### Crystals that contain tantalum and their calculated volume per atom and bulk modulus

In this exercise we examine 8 crystals that contain tantalum. The table reports their volume per atom and bulk modulus, each calculated with PET-MAD-S 1.6 as implemented in UPET 0.3.1.

| crystal | volume per atom (Å³) | bulk modulus (GPa) |
|---|---|---|
| Hf2Ta2WC5 (Imm2) | 11.4 | 258 |
| Ta3VC4 (Pm-3m) | 10.7 | 254 |
| Ta4CN (P-3) | 13.5 | 252 |
| Ti2TaNbRu4 (Pmmm) | 15.3 | 165 |
| TiTaMo2 (P2/m) | 16.4 | 160 |
| ZrTaV4 (Pmma) | 15.8 | 137 |
| TaNb (P4/mmm) | 18.2 | 119 |
| LiTaAlP3 (Ama2) | 20.0 | 59 |

The bulk modulus ranges from 59 GPa for LiTaAlP3 to 258 GPa for Hf2Ta2WC5. On the whole, crystals with a higher bulk modulus have a smaller volume per atom. Consider, as a counterexample, Hf2Ta2WC5 and Ta3VC4. The bulk modulus is 258 GPa for Hf2Ta2WC5 and 254 GPa for Ta3VC4, whereas the volume per atom is 11.4 Å³ and 10.7 Å³, so the volume per atom of Hf2Ta2WC5 is larger despite its higher bulk modulus. The 3 crystals that contain carbon have a mean bulk modulus of 255 GPa, the others one of 128 GPa.